## Crystals that contain tin: elastic constant C11, mean nearest-neighbour distance, elastic constant C44 and bulk modulus

9 crystals that contain tin are listed below with their elastic constant C11, mean nearest-neighbour distance, elastic constant C44 and bulk modulus. All values were calculated with MACE-MPA-0 in MACE.

```json
[
  {"crystal": "Hf4Hg3SnO12", "structure": "Im-3", "C11 (GPa)": 292.83, "mean nearest-neighbour distance (Å)": 2.1722, "C44 (GPa)": 44, "bulk modulus (GPa)": 172.5},
  {"crystal": "Al2GeSnO6", "structure": "R3", "C11 (GPa)": 290.22, "mean nearest-neighbour distance (Å)": 1.9565, "C44 (GPa)": 57, "bulk modulus (GPa)": 145.8},
  {"crystal": "Sc2SnPbO6", "structure": "R3", "C11 (GPa)": 237.14, "mean nearest-neighbour distance (Å)": 2.1228, "C44 (GPa)": 51, "bulk modulus (GPa)": 138.1},
  {"crystal": "MgSnN2", "structure": "P3m1", "C11 (GPa)": 201.41, "mean nearest-neighbour distance (Å)": 2.0654, "C44 (GPa)": 50, "bulk modulus (GPa)": 116.3},
  {"crystal": "Cu3Pd3Sn2", "structure": "P-6m2", "C11 (GPa)": 158.60, "mean nearest-neighbour distance (Å)": 2.7239, "C44 (GPa)": 37, "bulk modulus (GPa)": 113.8},
  {"crystal": "GdPtSn2", "structure": "P4/mmm", "C11 (GPa)": 111.83, "mean nearest-neighbour distance (Å)": 3.1720, "C44 (GPa)": 42, "bulk modulus (GPa)": 81.8},
  {"crystal": "Si20Sn3C", "structure": "P3m1", "C11 (GPa)": 130.61, "mean nearest-neighbour distance (Å)": 2.3115, "C44 (GPa)": 33, "bulk modulus (GPa)": 74.4},
  {"crystal": "MgHgSn2As4", "structure": "I-4", "C11 (GPa)": 59.61, "mean nearest-neighbour distance (Å)": 2.6552, "C44 (GPa)": 17, "bulk modulus (GPa)": 46.5},
  {"crystal": "Rb2SnBr6", "structure": "Fm-3m", "C11 (GPa)": 16.00, "mean nearest-neighbour distance (Å)": 2.9310, "C44 (GPa)": 5, "bulk modulus (GPa)": 8.9}
]
```

Of all entries, GdPtSn2 shows the largest mean nearest-neighbour distance (3.1720 Å) and Al2GeSnO6 the smallest mean nearest-neighbour distance (1.9565 Å). A larger mean nearest-neighbour distance mostly goes with a lower elastic constant C11 in this table. Compare Hf4Hg3SnO12 and MgSnN2: mean nearest-neighbour distance 2.1722 Å against 2.0654 Å, elastic constant C11 292.83 GPa against 201.41 GPa. Despite the larger mean nearest-neighbour distance, Hf4Hg3SnO12 has the higher elastic constant C11.